Computed maximum zone-centre phonon frequency without LO shift and minimum optical phonon frequency across crystals of space group C2/m

Calculations with PET-OMat-S in UPET 0.3.1 gave the maximum zone-centre phonon frequency without LO shift and minimum optical phonon frequency of 10 crystals of space group C2/m, which are listed here.

| crystal | max. phonon at Γ, no LO shift (cm⁻¹) | min. optical phonon at Γ (cm⁻¹) |
|---|---|---|
| CaZrCo4Si4 | 437.64 | 132.80 |
| TaNbW2 | 233.04 | 128.35 |
| Zr2TaMoC4 | 686.51 | 115.85 |
| TiMo6 | 259.14 | 114.76 |
| Al2NiAg | 319.28 | 98.21 |
| MnCoSb6 | 259.36 | 64.89 |
| Ag2SnPbS4 | 243.33 | 57.24 |
| Zn6Se5S | 198.80 | -80.35 |
| ZrTi2Mo2N5 | 670.26 | -95.93 |
| HfTiO4 | 768.67 | -127.90 |

The minimum optical phonon frequency and the maximum zone-centre phonon frequency without LO shift show no clear relation in this table. For the 3 crystals that contain titanium, the mean minimum optical phonon frequency is -36.36 cm⁻¹. For the remaining crystals it is 73.86 cm⁻¹. Phonon frequencies listed with a negative sign are imaginary. A structure that has such a mode is not stable in the form considered here.